Calculated density, volume per atom and formation energy for crystals of space group P4/mmm that contain tungsten

The table lists density, volume per atom and formation energy for 11 crystals of space group P4/mmm that contain tungsten, calculated with SevenNet-l3i5 in SevenNet 0.13.0. Mean atomic masses follow from the chemical formulas and are not results of the calculations.

```json
[
  {"crystal": "TiAl6W", "density (g/cm³)": 5.33, "volume per atom (Å³)": 15.3, "mean atomic mass (u)": 49, "formation energy (eV/atom)": -0.3196},
  {"crystal": "Al6WMo", "density (g/cm³)": 6.05, "volume per atom (Å³)": 15.1, "mean atomic mass (u)": 55, "formation energy (eV/atom)": -0.3060},
  {"crystal": "NbAl5CuW", "density (g/cm³)": 6.53, "volume per atom (Å³)": 15.1, "mean atomic mass (u)": 59, "formation energy (eV/atom)": -0.2079},
  {"crystal": "Al5CuWMo", "density (g/cm³)": 6.74, "volume per atom (Å³)": 14.7, "mean atomic mass (u)": 60, "formation energy (eV/atom)": -0.1923},
  {"crystal": "WSiGe", "density (g/cm³)": 10.80, "volume per atom (Å³)": 14.6, "mean atomic mass (u)": 95, "formation energy (eV/atom)": -0.1228},
  {"crystal": "CuW", "density (g/cm³)": 14.60, "volume per atom (Å³)": 14.1, "mean atomic mass (u)": 124, "formation energy (eV/atom)": 0.4526},
  {"crystal": "V3W", "density (g/cm³)": 9.94, "volume per atom (Å³)": 14.1, "mean atomic mass (u)": 84, "formation energy (eV/atom)": -0.0855},
  {"crystal": "HfWN2", "density (g/cm³)": 14.54, "volume per atom (Å³)": 11.1, "mean atomic mass (u)": 98, "formation energy (eV/atom)": -0.8419},
  {"crystal": "TiWCN", "density (g/cm³)": 10.68, "volume per atom (Å³)": 10.0, "mean atomic mass (u)": 64, "formation energy (eV/atom)": -0.6632},
  {"crystal": "TiWN2", "density (g/cm³)": 10.81, "volume per atom (Å³)": 10.0, "mean atomic mass (u)": 65, "formation energy (eV/atom)": -0.8314},
  {"crystal": "VWN2", "density (g/cm³)": 11.31, "volume per atom (Å³)": 9.6, "mean atomic mass (u)": 66, "formation energy (eV/atom)": -0.4499}
]
```

Of the crystals listed, TiAl6W has the largest volume per atom (15.3 Å³) and VWN2 the smallest volume per atom (9.6 Å³). The density and the volume per atom largely run against each other: a higher density usually comes with a smaller volume per atom. CuW departs from this. Its density is higher than that of TiWCN (14.60 g/cm³ against 10.68 g/cm³), yet its volume per atom is larger (14.1 Å³ against 10.0 Å³). Although CuW has the larger volume per atom, it is the denser of the two because its atoms are heavier on average, 124 u against 64 u for TiWCN. The mean volume per atom is 10.2 Å³ for the 4 crystals that contain nitrogen and 14.7 Å³ for the remainder. For CuW and HfWN2, the density is nearly equal (14.60 g/cm³, 14.54 g/cm³), whereas the volume per atom is clearly not (14.1 Å³, 11.1 Å³).